Crystals of two elements, computed band gap and net spin moment per atom

The table lists band gap and net spin moment per atom for 6 crystals of two elements, calculated with PBEsol+U in VASP. The crystal structures used here had been relaxed with r2SCAN. The mean atomic mass column comes from the chemical formula, not from the calculations.

<table>
<tr><th>crystal</th><th>structure</th><th>band gap (eV)</th><th>mean atomic mass (u)</th><th>net moment per atom (μB)</th></tr>
<tr><td>VO2</td><td>rutile</td><td>0.00</td><td>27.6</td><td>0.333</td></tr>
<tr><td>VO2</td><td>P4_2/mnm</td><td>0.00</td><td>27.6</td><td>0.333</td></tr>
<tr><td>MnO2</td><td>P4_2nm</td><td>0.59</td><td>29.0</td><td>0.000</td></tr>
<tr><td>V2O3</td><td>R-3c</td><td>0.00</td><td>30.0</td><td>0.800</td></tr>
<tr><td>CrF2</td><td>P2_1/c</td><td>2.46</td><td>30.0</td><td>1.333</td></tr>
<tr><td>Fe2O3</td><td>R-3c</td><td>1.01</td><td>31.9</td><td>2.000</td></tr>
</table>

The largest net spin moment per atom in the table belongs to Fe2O3 (2.000 μB), the smallest to MnO2 (0.000 μB). Net spin moment per atom and mean atomic mass tend to rise together: where net spin moment per atom is larger, mean atomic mass is usually higher. The tendency does not hold for VO2 (rutile) and MnO2. Despite a larger net spin moment per atom (0.333 μB against 0.000 μB), VO2 (rutile) has a lower mean atomic mass, 27.6 u against 29.0 u.